Crystals that contain niobium: volume per atom, formation energy and density

Calculated volume per atom, formation energy and density of 9 crystals that contain niobium. Method PBEsol, program GPAW. Mean atomic mass: from the formula, not from the calculations.

```
crystal	structure	mean atomic mass (u)	volume per atom (Å³)	formation energy (eV/atom)	density (g/cm³)
HfNbSi2	Pmmn	82	16.4	-0.489	8.308
SrNbO3	R-3c	46	12.9	-2.947	5.898
Nb3AsP2	Cm	69	16.1	-0.989	7.162
Nb4N5	I4/m	49	11.0	-1.255	7.431
ZrTi3Nb2N6	P4/mmm	42	10.2	-1.658	6.875
TiNbGe2	R-3m	72	17.2	-0.362	6.924
HfNbO4	I-4m2	56	13.4	-2.978	6.913
TaNbVC3	P-3m1	60	10.3	-0.575	9.710
TaNbSi2	R-3m	83	16.6	-0.165	8.241
```

Density and formation energy tend to rise together in this table. Against the trend, Nb4N5 has a higher density than TiNbGe2, 7.431 g/cm³ against 6.924 g/cm³, while its formation energy of −1.255 eV/atom is lower than the −0.362 eV/atom of TiNbGe2. Of all entries, TaNbVC3 has the highest density and SrNbO3 the lowest density, with 9.710 g/cm³ and 5.898 g/cm³. Similar density, different formation energy: ZrTi3Nb2N6 has 6.875 g/cm³ and −1.658 eV/atom, TiNbGe2 has 6.924 g/cm³ and −0.362 eV/atom.